Below are 9 crystals that contain tantalum with their densities of states near the Fermi level. The values come from calculations with PBE, run in FLEUR. The geometries come from an earlier relaxation with LDA. The mean atomic mass was not calculated with the other values. It is taken from the formula.

```
crystal      structure  mean atomic mass (u)  DOS within 0.2 eV of the Fermi level (states/eV per atom)
TaGeC2          P6_3mc                 69.40                                                      0.296
TaNb4N5           R-3m                 62.26                                                      0.453
TaCrC2            R-3m                 64.24                                                      0.557
TaP              P-62m                105.96                                                      0.341
Ta3SiC2          P-3m1                 99.16                                                      0.451
TaMo5             P2/m                110.12                                                      0.506
TaW5              P2/m                183.36                                                      0.364
Ta2GeSnC2         P3m1                 96.21                                                      0.518
TaCo2      cubic Laves                 99.61                                                      1.490
```

TaCo2 has the highest density of states near the Fermi level in the table, 1.490 states/eV per atom. TaGeC2 has the lowest density of states near the Fermi level, 0.296 states/eV per atom. No clear link between mean atomic mass and density of states near the Fermi level appears in these data. For mean atomic mass, Ta3SiC2 and TaCo2 are close, at 99.16 u and 99.61 u. For density of states near the Fermi level they are far apart, at 0.451 states/eV per atom and 1.490 states/eV per atom.